# Band gaps, calculated for crystals of space group Ama2 that contain sulfur

Calculated with PBEsol in Quantum ESPRESSO 7.5, the band gaps of 6 crystals of space group Ama2 that contain sulfur are listed here. Mean atomic mass needs no calculation and is derived from the formula. The band gaps from PBEsol usually fall short of measured ones. Not all of these crystals are necessarily possible to make, which these calculations cannot show, and some exist only on paper.

```json
[
  {"crystal": "Cu2HgGeS4", "band gap (eV)": 0.00, "mean atomic mass (u)": 66},
  {"crystal": "CdCu2GeS4", "band gap (eV)": 0.00, "mean atomic mass (u)": 55},
  {"crystal": "CuAgHgGeS4", "band gap (eV)": 0.00, "mean atomic mass (u)": 72},
  {"crystal": "Zn2GaAgS4", "band gap (eV)": 0.35, "mean atomic mass (u)": 55},
  {"crystal": "MgAg2GeS4", "band gap (eV)": 0.63, "mean atomic mass (u)": 55},
  {"crystal": "LiHS", "band gap (eV)": 3.23, "mean atomic mass (u)": 13}
]
```

Mean band gap: 0.00 eV for the 3 crystals that contain copper, 1.40 eV for the others. Broadly, mean atomic mass falls as band gap rises.